The table below lists the volume per atom and formation energy of 13 crystals of space group R32, as calculated with PBE in SIESTA 5.4.2. Whether each of these crystals can actually be synthesized is not shown by such calculations. Some are known only as hypothetical structures.

```
crystal      volume per atom (Å³)  formation energy (eV/atom)
Ti3Al2W3                    16.05                      -0.147
Zn5Pb                       18.85                       0.242
Ti3Ta3Al2                   17.19                      -0.167
SrLaSn2O6                   14.93                      -2.267
LaSn2PbO6                   15.09                      -1.833
Li5Bi                       19.93                      -0.283
YAlO3                       11.71                      -3.142
AlGaO3                       9.54                      -2.472
GaInO3                      11.85                      -1.715
AlAu5                       17.67                      -0.147
Ta3Nb3Pb2                   19.55                       0.239
LiTa2CuO6                   11.14                      -2.389
Ba2Sc3Au3O8                 16.10                      -1.926
```

The formation energy and the volume per atom tend to increase together: where the formation energy is higher, the volume per atom is mostly larger too. Ti3Al2W3 and Li5Bi illustrate that the relation is not strict: Ti3Al2W3 has the higher formation energy of the two (-0.147 eV/atom against -0.283 eV/atom), yet the smaller volume per atom (16.05 Å³ against 19.93 Å³).